This entry collects the shear modulus, bulk modulus and transverse speed of sound of 11 crystals of space group Cmcm that contain nitrogen. The values are results of PET-OMAD-S calculations performed with UPET.

| crystal | shear modulus (GPa) | bulk modulus (GPa) | transverse speed of sound (km/s) |
|---|---|---|---|
| Ca2AuN | 34.88 | 62 | 2.35 |
| Hf3AlN | 82.28 | 140 | 2.65 |
| SrCaZnN2 | 37.48 | 75 | 2.96 |
| Zr2HfAlN | 76.88 | 128 | 3.12 |
| Zr3AlN | 75.71 | 124 | 3.52 |
| Zr2HfN3 | 142.55 | 253 | 3.86 |
| YSc2In2N5 | 110.63 | 178 | 4.16 |
| LiTi2N3 | 72.32 | 132 | 4.45 |
| Mg3VN3 | 68.48 | 115 | 4.52 |
| TiNb2N3 | 155.48 | 281 | 4.53 |
| Sc3AlGaN5 | 155.61 | 214 | 5.68 |

The bulk modulus ranges from 62 GPa for Ca2AuN to 281 GPa for TiNb2N3. As a rule, the shear modulus and the bulk modulus rise together in this table, although individual crystals may depart from this. Compare Zr2HfAlN and LiTi2N3: the shear modulus is higher for Zr2HfAlN (76.88 GPa against 72.32 GPa), whereas the bulk modulus of Zr2HfAlN is lower (128 GPa against 132 GPa). This does not follow the tendency.